### Change in volume per atom and distance to the site's neighbours of point defects in crystals that contain magnesium

This table covers 10 point defects in crystals that contain magnesium. It gives their change in volume per atom and distance to the site's neighbours, calculated with PET-OMAD-S. The program was UPET 0.3.1.

```
crystal      crystal structure                                                               defect  change in volume (%)  mean distance to neighbours (Å)
MgZn4Te2Se3                 Cm                                                             6.67% As                   0.0                            2.382
MgCu2GeTe4               I-42m                                                             12.5% As                  -3.2                            2.419
Mg2Ag2CO                   R3m  N-doped, −0.8% biaxial strain in the (0001) plane, cell of 24 atoms                   2.1                            2.483
Mg2HgTe2Se               I-4m2                                           Au-doped, cell of 30 atoms                  -1.1                            2.697
BaMg2Bi2                 P-3m1                                           As-doped, cell of 30 atoms                  -1.8                            2.747
Mg2Pb             antifluorite                                                               25% Al                  -2.2                            2.853
MgAl2Cu                   Cmcm                                           Cd-doped, cell of 32 atoms                   1.0                            2.884
Mg3Au                 P6_3/mmc                                           Ga-doped, cell of 32 atoms                   0.3                            2.949
Mg                         fcc                                           Cu-doped, cell of 27 atoms                  -2.3                            3.058
Mg2AgPd                   Cmmm  Cd-doped, +1.2% biaxial strain in the (110) plane, cell of 32 atoms                   0.5                            3.069
```

The change in volume per atom is largest for N-doped Mg2Ag2CO, 2.1 %, and smallest for MgCu2GeTe4 with 12.5% As, -3.2 %. Sorting by change in volume per atom gives no clear order in the distance to the site's neighbours.